Defect formation energy, maximum shift of a host atom and outward shift of the neighbours computed for antimony vacancies

Here are 11 antimony vacancies with their defect formation energy, maximum shift of a host atom and outward shift of the neighbours. The values were calculated with PET-OMAD-S, using UPET 0.3.1.

| crystal | crystal structure | defect | defect formation energy (eV) | max. shift of a host atom (Å) | mean outward shift of neighbours (Å) |
|---|---|---|---|---|---|
| Al2InSb3 | P3m1 | Sb vacancy (site 4 of 6), cell of 35 atoms | 1.949 | 0.56 | -0.44 |
| Ga3SbAsP | P3m1 | Sb vacancy, cell of 23 atoms | 1.952 | 0.55 | -0.32 |
| AlInSbP | R3m | Sb vacancy, cell of 27 atoms | 0.209 | 0.64 | -0.27 |
| La2Au3Sb | Pmm2 | Sb vacancy, +1% biaxial strain in the (001) plane, cell of 23 atoms | 1.785 | 0.29 | -0.24 |
| GeSb2Te2Se2 | – | Sb vacancy (next to 6 Te), sheet, cell of 27 atoms | 0.596 | 0.53 | -0.23 |
| Sb | R-3m | Sb vacancy, cell of 31 atoms | 1.271 | 0.19 | -0.06 |
| BiSbTeSe2 | – | Sb vacancy, sheet, cell of 19 atoms | 2.323 | 0.31 | -0.06 |
| Sb4Te3Se3 | Cm | Sb vacancy (site 3 of 4), cell of 29 atoms | 1.310 | 0.19 | -0.04 |
| HgPd2Sb | Heusler | Sb vacancy, cell of 31 atoms | 1.125 | 0.20 | 0.11 |
| NbCo2SbS2 | Pmn2_1 | Sb vacancy, cell of 23 atoms | 2.008 | 0.33 | 0.14 |
| LiSbSe2 | R-3m | Sb vacancy, cell of 27 atoms | 1.699 | 0.22 | 0.19 |

On the whole, the maximum shift of a host atom goes down as the outward shift of the neighbours goes up: where the outward shift of the neighbours is larger, the maximum shift of a host atom is mostly smaller. The tendency does not hold for the Sb vacancy in NbCo2SbS2 and the Sb vacancy in Sb. Although the Sb vacancy in NbCo2SbS2 has a larger outward shift of the neighbours (0.14 Å against -0.06 Å), its maximum shift of a host atom (0.33 Å) is larger than that of the Sb vacancy in Sb (0.19 Å). The Sb vacancy in LiSbSe2 and the Sb vacancy in Sb4Te3Se3 go against the trend as well. The outward shift of the neighbours of the Sb vacancy in LiSbSe2 is larger (0.19 Å compared with -0.04 Å), but its maximum shift of a host atom (0.22 Å) is larger than that of the Sb vacancy in Sb4Te3Se3 (0.19 Å). Each defect is neutral, and its energy is counted relative to the pure elements for any atoms added or removed.